**Calculated density, volume per atom, formation energy and minimum direct gap in crystals that contain hafnium**

This table covers 9 crystals that contain hafnium. For each crystal it gives density, volume per atom, formation energy and minimum direct gap, as calculated with revPBE in SIESTA.

| crystal | density (g/cm³) | volume per atom (Å³) | formation energy (eV/atom) | minimum direct gap (eV) |
|---|---|---|---|---|
| ZrHfO4 (P-4m2) | 7.902 | 11.69 | -3.3316 | 4.249 |
| HfO2 (rutile) | 8.972 | 12.99 | -3.3662 | 3.843 |
| HfTi2O6 (C2) | 3.143 | 21.73 | -3.0635 | 3.768 |
| Zr3HfO8 (R-3m) | 7.077 | 11.34 | -3.3672 | 3.639 |
| Sr2HfSnO6 (Fm-3m) | 6.550 | 14.41 | -2.6874 | 3.434 |
| Hf3SiO8 (Immm) | 8.170 | 11.71 | -3.0280 | 2.630 |
| ZrHfPb2O6 (P4/mmm) | 8.759 | 14.79 | -2.4211 | 2.342 |
| HfWO5 (I4mm) | 5.279 | 19.88 | -2.4902 | 1.479 |
| Sr2HfSnN4 (C2/m) | 7.245 | 15.14 | -0.8843 | 0.950 |

At -0.8843 eV/atom, Sr2HfSnN4 has the highest formation energy in the table. At the other end stands Zr3HfO8, with -3.3672 eV/atom. The formation energy and the minimum direct gap tend to move in opposite directions in this table. The tendency fails for ZrHfO4 and Zr3HfO8. The formation energy is -3.3316 eV/atom for ZrHfO4 and -3.3672 eV/atom for Zr3HfO8. The minimum direct gap is 4.249 eV for ZrHfO4 and 3.639 eV for Zr3HfO8, so that of ZrHfO4 is larger. Some crystals in this set exist only on paper. Calculations of this kind cannot tell which ones can be made.